## Calculated mean nearest-neighbour distance, density of states near the Fermi level and layer spacing for sheets that contain selenium

This table collects calculated mean nearest-neighbour distance, density of states near the Fermi level and layer spacing for 10 sheets that contain selenium, obtained with PBE+D3(BJ) in GPAW.

```
crystal                              form  mean nearest-neighbour distance (Å)  DOS within 0.2 eV of the Fermi level (states/eV per atom)  layer spacing (Å)
PtSeS                            5 layers                                2.451                                                      0.171              4.755
VPt3Se8                          2 layers                                2.503                                                      0.344              5.063
NbSbSe4                          2 layers                                2.599                                                      0.195              5.871
GeSe2    turned 180°, Se over a deeper Se                                2.568                                                      0.256              5.902
TiSe2                            4 layers                                2.543                                                      0.303              5.917
TaSnSe4                          3 layers                                2.614                                                      0.404              5.942
TaSeS                            4 layers                                2.511                                                      0.757              6.141
HgSiSeC                          4 layers                                2.071                                                      0.347              6.348
ReMoSe4                          2 layers                                2.512                                                      0.425              6.408
TaSe2             turned 180°, Se over Se                                2.597                                                      0.803              6.836
```

The density of states near the Fermi level ranges from 0.171 states/eV per atom for PtSeS to 0.803 states/eV per atom for TaSe2. Crystals with a higher density of states near the Fermi level mostly have a larger layer spacing as well. The tendency does not hold for VPt3Se8 and GeSe2. Although the density of states near the Fermi level of VPt3Se8 is higher (0.344 states/eV per atom against 0.256 states/eV per atom), its layer spacing is smaller (5.063 Å against 5.902 Å). For the 3 crystals that contain tantalum, the mean density of states near the Fermi level comes to 0.655 states/eV per atom. The remaining crystals have a mean of 0.292 states/eV per atom. A similar density of states near the Fermi level does not mean a similar layer spacing here: VPt3Se8 and HgSiSeC have 0.344 states/eV per atom and 0.347 states/eV per atom, but 5.063 Å and 6.348 Å.